**Calculated values of effective electron mass and density across crystals of three elements**

The table below lists the calculated effective electron mass and density of 12 crystals of three elements. All values were obtained with PBE in VASP 6.6.1.

```
crystal  structure  electron mass (mₑ)  density (g/cm³)
Hf5SiN8        I-4                1.55            9.326
ZrHf3O8         Cm                3.32            7.074
InBN2        I-42d                0.30            6.498
AlIn2N3       P3m1                0.06            5.819
TaVO5         Pmm2                2.38            5.553
ScGaN2      Pmc2_1                0.32            4.513
SiPbO4      C222_1                0.80            4.475
Ba2MgF6      P-3m1                0.50            4.403
Sc2GaN3       P3m1                0.25            4.093
TiSi5C6       P31m                0.66            3.297
K5LiF6       P-3m1                0.57            2.448
CaSO4        F-43m                0.70            1.459
```

Among these crystals, ZrHf3O8 has the largest effective electron mass at 3.32 mₑ, while AlIn2N3 has the smallest at 0.06 mₑ. Within this table, the effective electron mass and the density show no clear relation to each other. Averaged over the 4 crystals that contain oxygen, the effective electron mass is 1.80 mₑ, compared with 0.53 mₑ for the remaining ones.